### Calculated minimum direct gaps of crystals that contain cadmium

The table gives minimum direct gaps for 9 crystals that contain cadmium, calculated with HSE06@PBE in GPAW. Relaxation of the structures was done first, with PBE. Mean atomic mass is taken from the formula rather than calculated.

```
crystal    structure  mean atomic mass (u)  minimum direct gap (eV)
MgZn2CdS4         Pm                 49.46                     2.93
CdAs2O6        P-31m                 39.81                     3.93
MgCdO2        P4/mmm                 42.18                     3.41
HgCdSe2           C2                117.74                     1.01
CdSiO3           R32                 37.70                     3.66
Zn2CdO3        I-4m2                 48.53                     1.65
ZnCd3Se4        P3m1                 89.81                     1.35
ZnCdSnO4        Pmma                 51.50                     1.96
MgCd2Te2S       Imm2                 89.40                     1.56
```

Of the crystals listed, CdAs2O6 has the largest minimum direct gap (3.93 eV). The smallest belongs to HgCdSe2 (1.01 eV). On the whole, the minimum direct gap is smaller where the mean atomic mass is higher.

MgZn2CdS4 goes against this. Its mean atomic mass is higher than that of Zn2CdO3 (49.46 u against 48.53 u), yet its minimum direct gap is larger (2.93 eV against 1.65 eV). Taking the 5 crystals that contain oxygen, the minimum direct gap averages 2.92 eV, against 1.71 eV for the remainder. MgZn2CdS4 (49.46 u) and Zn2CdO3 (48.53 u) are close in mean atomic mass, yet their minimum direct gap values, 2.93 eV and 1.65 eV, differ clearly.